## Table: formation energy, minimum direct gap and volume per atom of crystals of space group C2/m

We calculated formation energy, minimum direct gap and volume per atom for 13 crystals of space group C2/m. The method was PBEsol and the program was VASP. The results are collected in the table below. The mean atomic mass follows from the formula alone. No calculation of the crystal is needed for it.

| crystal | mean atomic mass (u) | formation energy (eV/atom) | minimum direct gap (eV) | volume per atom (Å³) |
|---|---|---|---|---|
| Sr2CN2Cl2 | 41 | -1.65 | 4.7 | 20.66 |
| Sr2CaTeO6 | 44 | -2.50 | 3.6 | 13.89 |
| LiZr2BiO6 | 49 | -2.57 | 2.7 | 14.09 |
| Ca3PbO4 | 49 | -2.54 | 2.7 | 14.57 |
| YAl2InN4 | 39 | -0.98 | 2.0 | 10.84 |
| Hf4TiO10 | 61 | -3.46 | 1.9 | 10.28 |
| Y3Ga4N7 | 46 | -0.84 | 1.7 | 11.86 |
| ZrHfSi2Ge4O16 | 36 | -2.40 | 1.7 | 9.79 |
| YScAl2N4 | 30 | -1.53 | 1.6 | 10.56 |
| Ba3Nb4Pb3S16 | 74 | -1.03 | 1.6 | 27.24 |
| AlGaInN3 | 42 | -0.38 | 1.5 | 10.12 |
| LaLuSe3 | 110 | -1.78 | 1.0 | 27.15 |
| Ag5BrCl4 | 76 | -0.41 | 0.9 | 20.71 |

Of all the crystals here, Ba3Nb4Pb3S16 has the largest volume per atom, with 27.24 Å³. The smallest volume per atom is found for ZrHfSi2Ge4O16, with 9.79 Å³. The mean atomic mass and the volume per atom tend to move together. A crystal with a higher mean atomic mass usually has a larger volume per atom as well. The tendency does not hold everywhere. Take Hf4TiO10 and Sr2CN2Cl2. The mean atomic mass of Hf4TiO10 is 61 u and that of Sr2CN2Cl2 is 41 u, so Hf4TiO10 has the higher mean atomic mass. Even so, the volume per atom of Hf4TiO10 is smaller than that of Sr2CN2Cl2, 10.28 Å³ compared with 20.66 Å³.